Calculations with rev-vdW-DF2 in Quantum ESPRESSO gave the Poisson's ratio, shear modulus, minimum direct gap and mean nearest-neighbour distance of 6 crystals that contain boron, which are collected in this table.

\begin{tabular}{lrrrr}
\hline
crystal & Poisson's ratio & shear modulus (GPa) & minimum direct gap (eV) & mean nearest-neighbour distance (Å) \\
\hline
BN (P-6m2) & 0.22 & 95 & 4.45 & 1.450 \\
AlBN2 (Pm) & 0.26 & 78 & 3.05 & 1.537 \\
BN (zinc blende) & 0.12 & 383 & 8.90 & 1.568 \\
InBAsN (Amm2) & 0.36 & 21 & 0.75 & 1.736 \\
BP (P6\_3/mmc) & 0.23 & 48 & 0.84 & 1.856 \\
BP (wurtzite) & 0.13 & 162 & 2.79 & 1.962 \\
\hline
\end{tabular}

The minimum direct gap ranged from 0.75 eV for InBAsN to 8.90 eV for BN (zinc blende). The shear modulus tended to follow the minimum direct gap. Crystals whose minimum direct gap was larger generally showed a higher shear modulus. One counterexample was BN (P-6m2), whose minimum direct gap of 4.45 eV was larger than that of BP (wurtzite), at 2.79 eV. Its shear modulus, 95 GPa, was nevertheless lower than the 162 GPa found for BP (wurtzite).